Calculated values only: band gaps of 6 crystals that contain oxygen, obtained with VASP 6.6.1 at the AM05+SOC level. Relaxation of the structures was done separately, with PBEsol, before the runs listed here. The mean atomic mass is not a calculated result. It follows directly from the formula.

| crystal | band gap (eV) | mean atomic mass (u) |
|---|---|---|
| SnO2 (rutile) | 0.97 | 50.2 |
| BaTiO3 (R3m) | 2.26 | 46.6 |
| BaTiO3 (Amm2) | 2.09 | 46.6 |
| BaTiO3 (cubic perovskite) | 1.70 | 46.6 |
| BaTiO3 (P4mm) | 1.75 | 46.6 |
| ZrHfSi2O8 (I-4m2) | 4.79 | 37.8 |

Broadly, where the mean atomic mass is higher, the band gap is smaller. The band gap ranges from 0.97 eV for SnO2 to 4.79 eV for ZrHfSi2O8.